Minimum direct gaps of crystals of space group I-4

This table covers 7 crystals of space group I-4. The columns give minimum direct gaps, calculated with LDA (VWN) in FLEUR MaX-R8.1. These calculations start from structures relaxed with another method, PBEsol. No calculation is needed for the mean atomic mass. The formula gives it.

| crystal | mean atomic mass (u) | minimum direct gap (eV) |
|---|---|---|
| Si5GeN8 | 23 | 3.7 |
| HfSi5N8 | 31 | 3.4 |
| ZnCu2SiS4 | 44 | 1.6 |
| ZnGa2Se4 | 74 | 1.3 |
| ZnAu2SiS4 | 77 | 0.5 |
| Cd4HgTe5 | 129 | 0.2 |
| CdCuAgSiSe4 | 78 | 0.1 |

The minimum direct gap is largest for Si5GeN8 (3.7 eV) and smallest for CdCuAgSiSe4 (0.1 eV). A higher mean atomic mass mostly goes with a smaller minimum direct gap. Cd4HgTe5 and CdCuAgSiSe4 break the trend. The mean atomic mass is higher for Cd4HgTe5 (129 u) than for CdCuAgSiSe4 (78 u). The minimum direct gap is larger for Cd4HgTe5 (0.2 eV) than for CdCuAgSiSe4 (0.1 eV).